Calculations with SevenNet-l3i5+D3(BJ), performed in SevenNet 0.13.0, provide the mean nearest-neighbour distance and density of 10 crystals that contain boron, which are shown in the table. Unlike the other columns, the mean atomic mass is not calculated but is fixed by the chemical formula.

| crystal | structure | mean nearest-neighbour distance (Å) | density (g/cm³) | mean atomic mass (u) |
|---|---|---|---|---|
| K3Ta3B2O12 | P-62m | 1.849 | 5.450 | 43.7 |
| GaB2Sb3 | Cc | 2.334 | 6.036 | 76.1 |
| Ga3B3AsN5 | Cm | 1.636 | 4.836 | 32.2 |
| ScAlB2N4 | P-42m | 1.731 | 3.522 | 18.7 |
| InBPN | R3m | 1.807 | 5.074 | 42.7 |
| LiGeBO4 | I-4 | 1.595 | 3.625 | 22.1 |
| AlCu2BSe4 | I-4 | 2.199 | 5.257 | 60.1 |
| KBe2BO3F2 | R32 | 1.600 | 2.404 | 17.1 |
| BaGaBH2O3 | P6_3/m | 1.667 | 4.534 | 33.5 |
| AlBAs2 | Pmn2_1 | 2.175 | 4.448 | 46.9 |

In this set, GaB2Sb3 stands at the top in density, with 6.036 g/cm³, and KBe2BO3F2 at the bottom, with 2.404 g/cm³. As a rule, though not without exceptions, the crystals whose density is higher are also those whose mean atomic mass is higher. The comparison of Ga3B3AsN5 with AlBAs2 runs against this pattern. Although Ga3B3AsN5 has a higher density (4.836 g/cm³ versus 4.448 g/cm³), its mean atomic mass of 32.2 u is lower than that of AlBAs2 (46.9 u). Although its atoms are heavier, AlBAs2 is the less dense of the two because they take up more room, with a volume per atom of 17.5 Å³ compared with 11.1 Å³ for Ga3B3AsN5.

Whether all of these crystals can be prepared is not something calculations of this kind can show. Some of them have so far been described only in theory.